We calculated the density and minimum direct gap of 12 crystals of space group I4/mmm that contain chlorine with PBE, using VASP 6.6.1, and list them in the table.

```
crystal      density (g/cm³)  minimum direct gap (eV)
K3ScCl4F2                1.5                      4.3
K2NaCl3                  1.9                      4.8
Rb5H4Cl                  2.2                      2.8
K5Br4Cl                  2.5                      4.4
K3Cd2Cl7                 2.7                      2.8
Na5Br4Cl                 2.9                      4.2
Na4MgTe2Cl2              3.1                      1.4
Cs2CdCl4                 3.5                      3.5
Na3AuCl4                 3.7                      1.9
SrPb2Cl6                 3.8                      2.0
CaPb2Cl6                 4.0                      2.6
Cd4CCl4                  5.6                      0.8
```

The minimum direct gap and the density largely run against each other: a larger minimum direct gap usually comes with a lower density. CaPb2Cl6 and Na4MgTe2Cl2 provide a counterexample. The minimum direct gap of CaPb2Cl6 is larger (2.6 eV against 1.4 eV), but the density of CaPb2Cl6 is higher (4.0 g/cm³ against 3.1 g/cm³). Na5Br4Cl and Rb5H4Cl likewise break the trend: Na5Br4Cl has the larger minimum direct gap (4.2 eV against 2.8 eV), yet its density of 2.9 g/cm³ is higher than the 2.2 g/cm³ found for Rb5H4Cl. Of the crystals in the table, K2NaCl3 has the largest minimum direct gap, at 4.8 eV, while Cd4CCl4 has the smallest, at 0.8 eV. Among the crystals, 4 contain potassium. Their minimum direct gap averages 4.1 eV, while that of the others averages 2.4 eV.